Calculated band gap and effective hole mass across crystals that contain selenium

We compute the band gap and effective hole mass of 7 crystals that contain selenium with LDA, using VASP, and collect the results in the table. Before these calculations, we relax the crystal structures with r2SCAN.

```
crystal             band gap (eV)  hole mass (mₑ)
ZnCd2Te2Se (Imm2)            0.35            0.10
MgCd2HgSe4 (Cm)              0.39            0.18
Cd6SeS5 (Cm)                 0.74            0.27
CaMg2ZnCd2Se6 (Cm)           1.30            0.42
Ba4Y2ScInSe10 (Cm)           1.35            0.44
Ba2CdSe2F2 (P-4m2)           1.68            0.77
K2Na2H4SeS3 (Cm)             2.56            0.81
```

K2Na2H4SeS3 shows the largest effective hole mass in the table (0.81 mₑ), while ZnCd2Te2Se shows the smallest (0.10 mₑ). Every crystal holds the same rank in the effective hole mass as in the band gap.